### Point defects in crystals that contain molybdenum: density of states near the Fermi level and defect formation energy

Set out below are the density of states near the Fermi level and defect formation energy of 11 point defects in crystals that contain molybdenum. Every value was calculated with Quantum ESPRESSO 7.5, using PBE.

| crystal | crystal structure | defect | DOS within 0.4 eV of the Fermi level (states/eV per atom) | defect formation energy (eV) |
|---|---|---|---|---|
| MoP | WC type | P interstitial, cell of 37 atoms | 0.423 | 4.880 |
| TaMo3N4 | P-3m1 | C interstitial, cell of 33 atoms | 0.379 | 3.829 |
| ZrMoSi | Fmmm | Mo vacancy, cell of 23 atoms | 0.684 | 3.043 |
| MoSi2C3 | P3m1 | Cu interstitial, cell of 25 atoms | 0.315 | 2.893 |
| Mo3Si | Pm-3n | Mo-on-Si antisite, cell of 32 atoms | 0.594 | 2.775 |
| VMoN2 | P-3m1 | N vacancy, cell of 35 atoms | 0.485 | 2.165 |
| TiMoN2 | P-3m1 | H interstitial, +0.5% biaxial strain in the (0001) plane, cell of 37 atoms | 0.335 | 1.415 |
| RuMo | WC type | Mo-on-Ru antisite, cell of 36 atoms | 0.994 | 0.953 |
| AlMo3 | Pm-3n | H interstitial, cell of 33 atoms | 0.454 | 0.448 |
| MoC | WC type | B interstitial, cell of 37 atoms | 0.191 | 0.440 |
| MoSiC2 | P6_3mc | C vacancy (next to 3 Mo and 1 Si), cell of 31 atoms | 0.474 | −0.033 |

One looks in vain here for a systematic link between the defect formation energy and the density of states near the Fermi level. The extremes of defect formation energy are found in the P interstitial in MoP (4.880 eV) and the C vacancy in MoSiC2 (−0.033 eV). The defects are neutral, and their energies refer to atoms exchanged with the pure elements.